### Crystals that contain bismuth: mean nearest-neighbour distance and density of states near the Fermi level

The table below gives the mean nearest-neighbour distance and density of states near the Fermi level of 12 crystals that contain bismuth, calculated with PBEsol in Quantum ESPRESSO.

\begin{tabular}{lrr}
\hline
crystal & mean nearest-neighbour distance (Å) & DOS within 0.2 eV of the Fermi level (states/eV per atom) \\
\hline
TlBi (R-3m) & 3.4740 & 0.579 \\
YBi (CsCl type) & 3.3197 & 1.094 \\
CaLaBi (I4/mmm) & 3.2451 & 0.874 \\
BiSb (zinc blende) & 3.0451 & 0.510 \\
AgBiTe2 (R-3m) & 2.9990 & 0.183 \\
InGeBiTe4 (I-4m2) & 2.9730 & 0.383 \\
PtBi2 (I4/mmm) & 2.9591 & 0.439 \\
MgReBiSb (I4/mmm) & 2.9117 & 0.783 \\
Ga2InBi2Sb (P3m1) & 2.7240 & 0.073 \\
Bi2TeO2 (I4/mmm) & 2.5517 & 0.044 \\
TaPb2BiO6 (P4/mmm) & 2.2198 & 0.190 \\
Bi3N5 (Imm2) & 2.2122 & 0.315 \\
\hline
\end{tabular}

Of the crystals listed, TlBi has the largest mean nearest-neighbour distance, at 3.4740 Å, and Bi3N5 the smallest mean nearest-neighbour distance, at 2.2122 Å. There is a general tendency for the mean nearest-neighbour distance to be larger where the density of states near the Fermi level is higher, although the pattern is not strict. MgReBiSb and AgBiTe2 illustrate an exception: the density of states near the Fermi level of MgReBiSb (0.783 states/eV per atom) is higher than that of AgBiTe2 (0.183 states/eV per atom), but the mean nearest-neighbour distance of MgReBiSb (2.9117 Å) is smaller than that of AgBiTe2 (2.9990 Å).